This table collects calculated transverse speed of sound, bulk modulus, lattice parameter a and density for 10 crystals of space group P4/mmm, obtained with optB88-vdW in SIESTA.

```
crystal   transverse speed of sound (km/s)  bulk modulus (GPa)   a (Å)  density (g/cm³)
Mg3ZnO4                               5.07               152.9  3.0226            4.307
Y2PN                                  4.11               109.2  3.7672            4.870
ZrHfN2                                3.81               252.1  3.2378           10.303
SrCuO2                                3.48               113.0  3.9675            5.602
SrZnO2                                3.27               103.7  4.0870            5.419
La2PN                                 3.10                84.0  4.0542            5.668
HfGeN2                                2.99               185.9  3.2459            9.487
Rb2Sn2O5                              2.43                73.0  4.0885            5.263
Li2PbAsN                              2.09                57.9  4.1999            6.030
NaBi                                  1.50                29.4  3.4652            6.625
```

The highest transverse speed of sound in the table belongs to Mg3ZnO4 (5.07 km/s), the lowest to NaBi (1.50 km/s). As a tendency, the bulk modulus grows with the transverse speed of sound across these crystals.

The tendency does not hold for Y2PN and HfGeN2. With 4.11 km/s against 2.99 km/s, Y2PN leads in transverse speed of sound, while its bulk modulus of 109.2 GPa is lower than the 185.9 GPa of HfGeN2. Mg3ZnO4 and ZrHfN2 also break the tendency: Mg3ZnO4 has the higher transverse speed of sound, 5.07 km/s compared with 3.81 km/s, while its bulk modulus of 152.9 GPa is lower than the 252.1 GPa of ZrHfN2.